Here are distance to the site's neighbours and change in volume per atom for 11 point defects in crystals that contain selenium. The calculations used optB88-vdW and were carried out in CP2K 2026.2.

```
crystal       crystal structure                                         defect  mean distance to neighbours (Å)  change in volume (%)
TaWTe2Se2                  P3m1  25% N, +2% biaxial strain in the (0001) plane                             2.15                -6.011
InCuSe2                   I-42d                                         25% Si                             2.49                -2.292
HfTaSe4                   P-3m1                      P-doped, cell of 24 atoms                             2.53                -1.488
Hf2TeSeS2                    Pm                     Nb-doped, cell of 24 atoms                             2.57                -1.370
PdTeSe                     P3m1                      C-doped, cell of 27 atoms                             2.07                -1.271
WMoTe2Se2                  P3m1                                         25% Sb                             2.88                -0.963
TiPt2SnSe8                 P3m1                     Sb-doped, cell of 48 atoms                             2.79                 0.181
Cd3Hg2Te3Se2                R3m                     Bi-doped, cell of 30 atoms                             2.88                 0.483
LiGa2CuSe4                  I-4                     Ge-doped, cell of 32 atoms                             2.60                 1.270
WMoSe4                    P-6m2                                         25% Sb                             2.90                 4.186
WTeSe                     P-6m2                     Bi-doped, cell of 24 atoms                             3.09                 6.077
```

The change in volume per atom ranges from -6.011 % for TaWTe2Se2 with 25% N to 6.077 % for Bi-doped WTeSe. Crystals with a larger distance to the site's neighbours mostly have a larger change in volume per atom as well. WMoTe2Se2 with 25% Sb and Ge-doped LiGa2CuSe4 are one exception to this. The distance to the site's neighbours of WMoTe2Se2 with 25% Sb is larger (2.88 Å against 2.60 Å). Its change in volume per atom is smaller (-0.963 % against 1.270 %). WMoTe2Se2 with 25% Sb and WMoSe4 with 25% Sb have nearly the same distance to the site's neighbours, 2.88 Å and 2.90 Å. Their changes in volume per atom differ clearly, at -0.963 % and 4.186 %.